Computed net spin moments per atom, crystals that contain neodymium

Calculated values of net spin moments per atom follow for 13 crystals that contain neodymium. Method: LDA. Program: FLEUR MaX-R8.1. Before these calculations, each structure was relaxed using PBEsol. The mean atomic mass comes from the formula, not from the calculations.

| crystal | mean atomic mass (u) | net moment per atom (μB) |
|---|---|---|
| Nd2O3 (P-3m1) | 67.30 | 1.200 |
| NdOF (R-3m) | 59.75 | 1.000 |
| Nd2PdO4 (I4/mmm) | 65.56 | 0.811 |
| Nd2CuO4 (I4/mmm) | 59.43 | 0.797 |
| NdZn2Si2 (I4/mmm) | 66.23 | 0.715 |
| NdVO3 (cubic perovskite) | 48.64 | 0.704 |
| NdPt3 (Cu3Au type) | 182.37 | 0.657 |
| LaNdO3 (P3m1) | 66.23 | 0.600 |
| NdGaO3 (cubic perovskite) | 52.39 | 0.600 |
| NdIr3B2 (P6/mmm) | 123.75 | 0.550 |
| NdB6 (Pm-3m) | 29.87 | 0.493 |
| LaNdCuO4 (I4mm) | 58.67 | 0.386 |
| NdBi2BrO4 (P4/mmm) | 88.26 | 0.362 |

The net spin moment per atom and the mean atomic mass appear unrelated across this table. At the top of the range in net spin moment per atom stands Nd2O3, with 1.200 μB. At the bottom stands NdBi2BrO4, with 0.362 μB.